## Calculated mean nearest-neighbour distance and density for crystals of two elements

Calculated values of mean nearest-neighbour distance and density follow for 7 crystals of two elements. Method: PBE+D3. Program: CP2K. Unlike the other columns, mean atomic mass is not a calculated value. It is set by the formula.

\begin{tabular}{lrrr}
\hline
crystal & mean nearest-neighbour distance (Å) & mean atomic mass (u) & density (g/cm³) \\
\hline
LaN (rock salt) & 2.645 & 76.46 & 6.859 \\
LaZn2 (P6/mmm) & 2.860 & 89.89 & 6.747 \\
LaGa2 (P6/mmm) & 2.765 & 92.79 & 6.535 \\
GaN (zinc blende) & 1.967 & 41.87 & 5.934 \\
BaAs2 (P6/mmm) & 2.946 & 95.72 & 5.619 \\
Si3N4 (I-43d) & 1.752 & 20.04 & 3.436 \\
Li3Cd (Fm-3m) & 2.829 & 33.31 & 3.172 \\
\hline
\end{tabular}

- Sorting by mean nearest-neighbour distance roughly sorts by mean atomic mass too. A larger mean nearest-neighbour distance mostly means a higher mean atomic mass.
- The trend fails for Li3Cd and LaN. Of the two, Li3Cd has the larger mean nearest-neighbour distance, at 2.829 Å against 2.645 Å. Yet its mean atomic mass of 33.31 u is lower than the 76.46 u of LaN.
- BaAs2 has the largest mean nearest-neighbour distance in the table, at 2.946 Å. Si3N4 has the smallest, at 1.752 Å.
- With 2.860 Å and 2.829 Å, LaZn2 and Li3Cd match in mean nearest-neighbour distance. In mean atomic mass they differ, at 89.89 u and 33.31 u.